Films with (100) faces: ionisation energy, electron affinity and band gap

This table holds ionisation energy, electron affinity and band gap for 10 films with (100) faces. The calculations used HSE06@PBE as implemented in GPAW. The relaxed structures come from PBEsol.

\begin{tabular}{lrrrrr}
\hline
crystal & crystal structure & film & ionisation energy (eV) & electron affinity (eV) & band gap (eV) \\
\hline
MgAs2O6(100) & P4\_2/mnm & 4.5 Å & 9.7 & 5.458 & 4.3 \\
Mg5Zn2O7(100) & C2/m & 9.4 Å & 6.1 & 2.298 & 3.8 \\
Ga3InO6(100) & – & 12 Å, In at the surface & 7.9 & 4.192 & 3.7 \\
LiGaS2(100) & Pmn2\_1 & 17.1 Å & 6.7 & 3.542 & 3.2 \\
NaInTeSe(100) & C2/m & 8.0 Å & 6.3 & 3.661 & 2.6 \\
Bi2SO2(100) & I4/mmm & 7.6 Å & 5.5 & 3.051 & 2.4 \\
Ga3AsP2(100) & Imm2 & 7.8 Å & 5.6 & 3.809 & 1.8 \\
BaCa2As2(100) & Cmc2\_1 & 4.6 Å & 3.5 & 2.186 & 1.3 \\
Sn2SeS(100) & Pmn2\_1 & 6.2 Å & 5.2 & 4.131 & 1.1 \\
Al2InAs3(100) & I-4m2 & 6.2 Å & 5.5 & 4.698 & 0.8 \\
\hline
\end{tabular}

Crystals with a higher ionisation energy mostly have a larger band gap as well. LiGaS2(100) and Mg5Zn2O7(100) break the trend. With 6.7 eV, the ionisation energy of LiGaS2(100) is higher than the 6.1 eV of Mg5Zn2O7(100). The band gap of LiGaS2(100) is smaller, though: 3.2 eV against 3.8 eV. The mean ionisation energy is 7.3 eV for the 4 crystals that contain oxygen and 5.5 eV for the rest.